### Gap between filled and empty levels and substitution energy for tantalum-doped crystals

The following table gives gap between filled and empty levels and substitution energy for 8 tantalum-doped crystals. These are calculated values, obtained with GPAW 26.7.0 at the r2SCAN level.

<table>
<tr><th>crystal</th><th>crystal structure</th><th>defect</th><th>gap between filled and empty levels (eV)</th><th>substitution energy (eV)</th></tr>
<tr><td>HfSnO4</td><td>P-4m2</td><td>Ta-doped, cell of 24 atoms</td><td>0.00</td><td>-3.5</td></tr>
<tr><td>W2MoSi6</td><td>C222</td><td>Ta-doped, cell of 36 atoms</td><td>0.00</td><td>0.0</td></tr>
<tr><td>InP</td><td>zinc blende</td><td>Ta-doped, cell of 32 atoms</td><td>0.29</td><td>1.4</td></tr>
<tr><td>NbPO5</td><td>P4/nmm</td><td>Ta-doped, cell of 28 atoms</td><td>3.73</td><td>-0.4</td></tr>
<tr><td>OsSb2</td><td>Pnnm</td><td>Ta-doped, cell of 24 atoms</td><td>0.00</td><td>1.0</td></tr>
<tr><td>YNbO4</td><td>C2/c</td><td>Ta-doped, cell of 24 atoms</td><td>4.14</td><td>-0.4</td></tr>
<tr><td>NbAlO4</td><td>C2/m</td><td>Ta-doped, cell of 36 atoms</td><td>4.07</td><td>-0.4</td></tr>
<tr><td>Ba2TiSnO6</td><td>Fm-3m</td><td>Ta-doped, cell of 40 atoms</td><td>0.00</td><td>-3.7</td></tr>
</table>

The gap between filled and empty levels and the substitution energy do not appear to be related in any consistent way here. At the top of the range for substitution energy is Ta-doped InP, with 1.4 eV. At the bottom is Ta-doped Ba2TiSnO6, with -3.7 eV. Defect energies are given for neutral defects, with atoms exchanged with the pure elements.